### Computed values for crystals of three elements: volume per atom and density

Calculated volume per atom and density are given for 13 crystals of three elements. The calculations were done with MS2 in VASP 6.6.1.

| crystal | volume per atom (Å³) | density (g/cm³) |
|---|---|---|
| TaInO4 (P2/c) | 12.117 | 8.22 |
| SrPd2Sb2 (I4/mmm) | 23.274 | 7.76 |
| VWO4 (I-4m2) | 10.283 | 8.04 |
| Hf2TaC3 (P-3m1) | 11.787 | 13.48 |
| Y3GaO (Pm-3m) | 20.381 | 5.74 |
| Ta3MoC4 (Pm-3m) | 10.837 | 13.16 |
| Lu3Ga5Ni (P-62m) | 17.606 | 9.77 |
| LiY2Ru (Heusler) | 20.791 | 5.71 |
| HfCo2Si2 (I4/mmm) | 12.903 | 9.07 |
| Zr2SN (P4/mmm) | 14.858 | 6.38 |
| Ge5Sn2Pb (P3m1) | 27.662 | 6.06 |
| Ca3GeAs (Pm-3m) | 32.756 | 2.71 |
| In2SbAs (Cm) | 31.387 | 5.64 |

When the crystals are compared, a higher density is usually matched by a smaller volume per atom. Lu3Ga5Ni is an exception. Its density is higher than that of VWO4 (9.77 g/cm³ against 8.04 g/cm³). Yet its volume per atom, 17.606 Å³, is larger than that of VWO4, 10.283 Å³. The higher density of Lu3Ga5Ni is explained by atomic mass alone. Its atoms have a mean mass of 103.6 u, while those of VWO4 have 49.8 u. This outweighs the larger volume per atom of Lu3Ga5Ni, since density is mean atomic mass over volume per atom. Of all entries, the density of Hf2TaC3 is highest (13.48 g/cm³). That of Ca3GeAs is lowest (2.71 g/cm³).